Calculated electron affinity, minimum direct gap and ionisation energy of films that contain nitrogen

Listed below are 9 films that contain nitrogen, each with its electron affinity, minimum direct gap and ionisation energy, all calculated with LDA as implemented in GPAW. These calculations start from structures that had already been relaxed with r2SCAN.

\begin{tabular}{lrrrrr}
\hline
crystal & crystal structure & film & electron affinity (eV) & minimum direct gap (eV) & ionisation energy (eV) \\
\hline
AlN(001) & rock salt & 14.2 Å & 1.567 & 3.47 & 5.03 \\
Al5GaN6(10-10) & P31m & 14.1 Å & 3.093 & 3.01 & 6.10 \\
AlBN2(11-20) & P3m1 & 10.0 Å & 2.660 & 2.73 & 5.34 \\
Si3N4(0001) & P6\_3/m & 5.9 Å & 4.066 & 2.33 & 6.40 \\
GaAlN2(11-20) & P3m1 & 4.7 Å & 4.150 & 1.57 & 5.72 \\
GaBN2(11-20) & P3m1 & 4.3 Å & 4.079 & 1.50 & 5.49 \\
AlGa2B3N6(010) & Cm & 4.3 Å & 4.636 & 0.58 & 5.21 \\
Al2Ga3SbAs3N3(10-10) & P31m & 15.4 Å & 4.413 & 0.43 & 4.65 \\
InN(10-10) & wurtzite & 12.2 Å & 5.256 & 0.20 & 5.46 \\
\hline
\end{tabular}

A larger minimum direct gap is, for the most part, accompanied by a smaller electron affinity. One departure concerns Al5GaN6(10-10) and AlBN2(11-20). With a minimum direct gap of 3.01 eV, Al5GaN6(10-10) exceeds AlBN2(11-20) (2.73 eV), while its electron affinity, at 3.093 eV, is larger than that of AlBN2(11-20), at 2.660 eV. At the extremes of the table are InN(10-10), whose electron affinity of 5.256 eV is the largest electron affinity listed, and AlN(001), whose electron affinity of 1.567 eV is the smallest electron affinity. Separating out the 6 crystals that contain aluminium gives a mean electron affinity of 3.420 eV for this group and 4.467 eV for the others.